Here are 7 sheets that contain indium, with their effective hole mass and minimum direct gap as calculated with LDA using CP2K 2026.2. Before these calculations, the crystal structures had been relaxed with PBE+D3(BJ).

| crystal | form | hole mass (mₑ) | minimum direct gap (eV) |
|---|---|---|---|
| InS | 5 layers | 0.789 | 1.22 |
| InBi2SbTe4S2 | single layer | 0.639 | 0.76 |
| Ga2In4Se5S | 2 layers | 2.372 | 1.02 |
| GaIn5Se5S | 2 layers | 2.255 | 1.05 |
| InBi2SbTe6 | 2 layers | 0.282 | 0.54 |
| In2SeS | 3 layers | 1.713 | 0.79 |
| In6TeSe4S | single layer | 0.293 | 1.39 |

Looking at effective hole mass alone, Ga2In4Se5S leads with 2.372 mₑ, and InBi2SbTe6 trails with 0.282 mₑ. Knowing the minimum direct gap of a crystal here says little about its effective hole mass. For effective hole mass, the 3 crystals that contain tellurium average 0.405 mₑ, against 1.782 mₑ for the others.